### Computed net spin moment per atom, formation energy and volume per atom: crystals of space group P-3m1

The table lists net spin moment per atom, formation energy and volume per atom for 9 crystals of space group P-3m1, calculated with PBE in VASP.

| crystal | net moment per atom (μB) | formation energy (eV/atom) | volume per atom (Å³) |
|---|---|---|---|
| NbMnAs2 | 0.7 | −0.427 | 16.9 |
| In3Co2Ni | 0.3 | 0.066 | 15.5 |
| Ta5FeB4 | 0.2 | −0.394 | 13.1 |
| Co2Pd | 1.3 | 0.076 | 12.6 |
| Zr3HfCr2N6 | 0.4 | −1.028 | 11.4 |
| Na2CoNiO4 | 0.1 | −1.214 | 9.9 |
| CrWN2 | 0.0 | −0.340 | 9.3 |
| CrMoN2 | 0.0 | −0.437 | 9.2 |
| Li2CoNiO4 | 0.1 | −1.363 | 8.6 |

Values of volume per atom run from 8.6 Å³ (Li2CoNiO4) up to 16.9 Å³ (NbMnAs2). Broadly, a crystal with a larger volume per atom also has a larger net spin moment per atom. This does not hold for In3Co2Ni and Co2Pd. Although In3Co2Ni has the larger volume per atom (15.5 Å³ against 12.6 Å³), its net spin moment per atom of 0.3 μB is smaller than the 1.3 μB of Co2Pd. The 3 crystals that contain chromium have a mean volume per atom of 10.0 Å³, the others one of 12.8 Å³.